For 16 point defects in crystals that contain hafnium, the density of states near the Fermi level, change in volume per atom and distance to the site's neighbours were calculated with PBEsol using VASP. The results are given in the table.

```json
[
  {"crystal": "ZrHfGe2S8", "crystal structure": "P422", "defect": "12.5% N", "DOS within 0.4 eV of the Fermi level (states/eV per atom)": 0.25, "change in volume (%)": -6.1, "mean distance to neighbours (Å)": 1.8581},
  {"crystal": "HfB2", "crystal structure": "P6/mmm", "defect": "Se-doped, cell of 24 atoms", "DOS within 0.4 eV of the Fermi level (states/eV per atom)": 0.23, "change in volume (%)": 5.0, "mean distance to neighbours (Å)": 2.0678},
  {"crystal": "ZrHfAl4C5", "crystal structure": "R3m", "defect": "Sn-doped, cell of 33 atoms", "DOS within 0.4 eV of the Fermi level (states/eV per atom)": 0.10, "change in volume (%)": 1.9, "mean distance to neighbours (Å)": 2.1332},
  {"crystal": "Zr2HfN3", "crystal structure": "P-6m2", "defect": "25% W", "DOS within 0.4 eV of the Fermi level (states/eV per atom)": 0.30, "change in volume (%)": -1.2, "mean distance to neighbours (Å)": 2.1965},
  {"crystal": "HfTiC2", "crystal structure": "P4/mmm", "defect": "W-doped, cell of 32 atoms", "DOS within 0.4 eV of the Fermi level (states/eV per atom)": 0.20, "change in volume (%)": -0.2, "mean distance to neighbours (Å)": 2.2094},
  {"crystal": "HfTiBN", "crystal structure": "R3m", "defect": "25% C", "DOS within 0.4 eV of the Fermi level (states/eV per atom)": 0.28, "change in volume (%)": 0.8, "mean distance to neighbours (Å)": 2.2212},
  {"crystal": "Zr2Hf2TiN5", "crystal structure": "R-3m", "defect": "6.67% B", "DOS within 0.4 eV of the Fermi level (states/eV per atom)": 0.33, "change in volume (%)": 1.3, "mean distance to neighbours (Å)": 2.2822},
  {"crystal": "Zr4Hf3C2N5", "crystal structure": "I4mm", "defect": "20% O", "DOS within 0.4 eV of the Fermi level (states/eV per atom)": 0.30, "change in volume (%)": -0.1, "mean distance to neighbours (Å)": 2.2985},
  {"crystal": "HfNbWC3", "crystal structure": "P3m1", "defect": "8.33% N", "DOS within 0.4 eV of the Fermi level (states/eV per atom)": 0.32, "change in volume (%)": -0.1, "mean distance to neighbours (Å)": 2.2998},
  {"crystal": "Zr2Hf3C5", "crystal structure": "R-3m", "defect": "16.7% Sc", "DOS within 0.4 eV of the Fermi level (states/eV per atom)": 0.17, "change in volume (%)": -0.2, "mean distance to neighbours (Å)": 2.3357},
  {"crystal": "HfNb2CN2", "crystal structure": "P-3m1", "defect": "Si-doped, cell of 24 atoms", "DOS within 0.4 eV of the Fermi level (states/eV per atom)": 0.35, "change in volume (%)": 4.8, "mean distance to neighbours (Å)": 2.4539},
  {"crystal": "Zr3Hf2NbN6", "crystal structure": "P2/m", "defect": "S-doped, cell of 24 atoms", "DOS within 0.4 eV of the Fermi level (states/eV per atom)": 0.33, "change in volume (%)": 3.9, "mean distance to neighbours (Å)": 2.4578},
  {"crystal": "HfNiSi2", "crystal structure": "Pmn2_1", "defect": "25% Al", "DOS within 0.4 eV of the Fermi level (states/eV per atom)": 0.43, "change in volume (%)": 5.4, "mean distance to neighbours (Å)": 2.6020},
  {"crystal": "Hf4Nb2CN5", "crystal structure": "P3m1", "defect": "25% Sn", "DOS within 0.4 eV of the Fermi level (states/eV per atom)": 0.27, "change in volume (%)": 5.1, "mean distance to neighbours (Å)": 2.7716},
  {"crystal": "Hf2GaSb3", "crystal structure": "P-4m2", "defect": "12.5% W", "DOS within 0.4 eV of the Fermi level (states/eV per atom)": 0.34, "change in volume (%)": -1.6, "mean distance to neighbours (Å)": 2.8891},
  {"crystal": "HfAl2", "crystal structure": "P6_3/mmc", "defect": "Sc-doped, cell of 36 atoms", "DOS within 0.4 eV of the Fermi level (states/eV per atom)": 0.37, "change in volume (%)": 0.3, "mean distance to neighbours (Å)": 3.1149}
]
```

A larger distance to the site's neighbours is mostly accompanied by a higher density of states near the Fermi level in this table. One deviation concerns Zr2Hf3C5 with 16.7% Sc and Zr2HfN3 with 25% W: with 2.3357 Å against 2.1965 Å, Zr2Hf3C5 with 16.7% Sc has the larger distance to the site's neighbours, yet its density of states near the Fermi level, 0.17 states/eV per atom, is lower than the 0.30 states/eV per atom of Zr2HfN3 with 25% W.

A further exception is Hf4Nb2CN5 with 25% Sn: its distance to the site's neighbours of 2.7716 Å is larger than that of Zr2Hf2TiN5 with 6.67% B (2.2822 Å), yet its density of states near the Fermi level of 0.27 states/eV per atom is lower than that of Zr2Hf2TiN5 with 6.67% B (0.33 states/eV per atom). Although the distance to the site's neighbours of HfNbWC3 with 8.33% N (2.2998 Å) is close to that of Zr2Hf3C5 with 16.7% Sc (2.3357 Å), their density of states near the Fermi level differs markedly: 0.32 states/eV per atom against 0.17 states/eV per atom.